Density, volume per atom and formation energy for crystals that contain strontium

The table below lists the density, volume per atom and formation energy of 7 crystals that contain strontium, calculated at the PBEsol level with GPAW. The mean atomic mass is not a calculated result: it follows directly from the chemical formula.

```
crystal,structure,density (g/cm³),mean atomic mass (u),volume per atom (Å³),formation energy (eV/atom)
CsSrBrCl2,P4mm,3.274,74,37.7,-2.2844
SrZnGaPt,R3m,7.796,104,22.2,-0.6056
SrPd5,P6/mmm,9.464,103,18.1,-0.3356
Ba3SrNb2O9,P-3m1,5.934,55,15.5,-2.9784
Sr2ZrSnO6,Fm-3m,5.851,48,13.7,-2.8446
Sr2ZrMoO6,P4/mmm,5.778,46,13.2,-2.8881
SrNbO3,R-3c,5.898,46,12.9,-2.9475
```

CsSrBrCl2 shows the largest volume per atom in the table, at 37.7 Å³, whilst SrNbO3 shows the smallest, at 12.9 Å³. On the whole, crystals with a larger volume per atom also have a higher mean atomic mass. CsSrBrCl2 and SrZnGaPt are an exception: the volume per atom of CsSrBrCl2 is larger (37.7 Å³ against 22.2 Å³), but its mean atomic mass of 74 u is lower than that of SrZnGaPt (104 u). For the 4 entries that contain oxygen, the mean volume per atom is 13.8 Å³. The remaining entries have a mean of 26.0 Å³.